The gap between filled and empty levels and maximum atomic spin moment shown here were calculated for 6 antimony-doped crystals that contain fluorine with VASP at the PBE level.

| crystal | crystal structure | defect | gap between filled and empty levels (eV) | max. spin moment of an atom (μB) |
|---|---|---|---|---|
| CaMgF4 | Cmmm | Sb-doped, cell of 24 atoms | 1.002 | 0.36 |
| MgF2 | rutile | Sb-doped, +1.5% biaxial strain in the (001) plane, cell of 24 atoms | 0.779 | 0.36 |
| MgZnF4 | P-42_1m | Sb-doped, cell of 24 atoms | 0.352 | 0.34 |
| CaSnF6 | R-3 | Sb-doped, cell of 32 atoms | 0.061 | 0.31 |
| CdSnF6 | R-3 | Sb-doped, cell of 32 atoms | 0.000 | 0.26 |
| KAgGeF6 | F-43m | Sb-doped, cell of 36 atoms | 0.000 | 0.22 |

Crystals that contain magnesium, 3 in number, average 0.711 eV in gap between filled and empty levels, compared with 0.020 eV for the rest. For most crystals, the larger the maximum atomic spin moment, the larger the gap between filled and empty levels.